Below you will find 7 films that contain oxygen, each with its surface energy, ionisation energy and band gap as calculated in the unnamed code with r2SCAN.

```
crystal           crystal structure    film  surface energy (J/m²)  ionisation energy (eV)  band gap (eV)
RbReO4(001)                  I4_1/a  16.2 Å                    0.2                   7.845            4.7
ThZrTiO6(010)                    Cm   5.8 Å                    1.1                   6.281            3.7
GaHO2(010)                     Pnma   4.5 Å                    1.3                   8.773            3.4
Li3AlGa2O6(010)                  Cm   4.6 Å                    1.0                   6.444            2.9
Mg2ZnCdO4(11-20)               P3m1   6.7 Å                    1.2                   5.784            2.0
SrSnO3(001)                    Pnma  11.4 Å                    1.4                   6.236            1.9
SnO2(101)                    rutile   8.0 Å                    1.8                   7.452            1.3
```

RbReO4(001) has the largest band gap in the table, at 4.7 eV. The smallest band gap belongs to SnO2(101), at 1.3 eV. The surface energy and the band gap mostly move in opposite directions here, with a higher surface energy usually meaning a smaller band gap. An example that does not fit is ThZrTiO6(010), whose surface energy of 1.1 J/m² is higher than the 1.0 J/m² of Li3AlGa2O6(010), while its band gap, at 3.7 eV, is larger than the 2.9 eV of Li3AlGa2O6(010).